The table lists the minimum optical phonon frequency, Fermi velocity and shear modulus of 11 crystals that contain aluminium. All values were calculated with PBE in CP2K 2026.2.

| crystal | min. optical phonon at Γ (cm⁻¹) | mean Fermi velocity (×10⁵ m/s) | shear modulus (GPa) |
|---|---|---|---|
| Al2Co (I4/mmm) | 236 | 3.155 | 62 |
| Al2Au (antifluorite) | 223 | 10.802 | 40 |
| AlNiCu (I4mm) | 193 | 6.305 | 37 |
| AlOs2Mo (Heusler) | 173 | 3.545 | 116 |
| Al2AsP (R-3m) | 131 | 7.236 | 51 |
| Al2CuRh (P2/m) | 117 | 6.845 | 57 |
| AlCoCu (Pmmm) | 108 | 4.482 | 60 |
| AlCuIr (Pmmm) | 86 | 7.909 | 58 |
| TiAlCoPt (Pmmm) | 13 | 2.601 | 73 |
| Ti2AlGa (Cmmm) | -84 | 3.292 | 67 |
| Hf2AlGa (Cmmm) | -91 | 4.704 | 59 |

Shear modulus and Fermi velocity tend to move in opposite directions. Where the shear modulus is higher, the Fermi velocity is usually lower. An example against the trend is AlCuIr. Its shear modulus of 58 GPa exceeds the 37 GPa of AlNiCu. Its Fermi velocity of 7.909 ×10⁵ m/s is nonetheless higher than that of AlNiCu, which is 6.305 ×10⁵ m/s. Another exception is found for AlOs2Mo and Al2Co. The shear modulus of AlOs2Mo is higher, at 116 GPa compared with 62 GPa for Al2Co. Yet the Fermi velocity of AlOs2Mo is higher, at 3.545 ×10⁵ m/s compared with 3.155 ×10⁵ m/s. Of all crystals listed, AlOs2Mo has the highest shear modulus (116 GPa). AlNiCu has the lowest shear modulus (37 GPa). Imaginary phonon frequencies appear in the table as negative values. A structure with at least one of them is not stable in this form.